# Calculated densities across crystals of space group P4_2/mnm that contain nitrogen

For 6 crystals of space group P4_2/mnm that contain nitrogen, we calculate the densities with PBEsol, running the calculations in the unnamed code, and collect the results in the table below. The mean atomic mass is simple arithmetic on the formula, not an output of the calculations.

| crystal | density (g/cm³) | mean atomic mass (u) |
|---|---|---|
| AlN | 3.1 | 20 |
| Zr2N | 6.9 | 65 |
| Hf2N | 13.6 | 124 |
| BN | 3.4 | 12 |
| Ti2N | 5.0 | 37 |
| GaN | 5.8 | 42 |

Where the mean atomic mass is higher, the density tends to be higher too. The trend does not hold for AlN and BN. The mean atomic mass of AlN (20 u) exceeds that of BN (12 u), while the density of AlN (3.1 g/cm³) is lower than the 3.4 g/cm³ of BN. Extra space outweighs the extra mass. Each atom of AlN takes up 10.9 Å³, each atom of BN only 6.1 Å³, so AlN ends up less dense despite its heavier atoms, because density is mean atomic mass over volume per atom. No crystal here has a density above that of Hf2N, 13.6 g/cm³, and none falls below that of AlN, 3.1 g/cm³.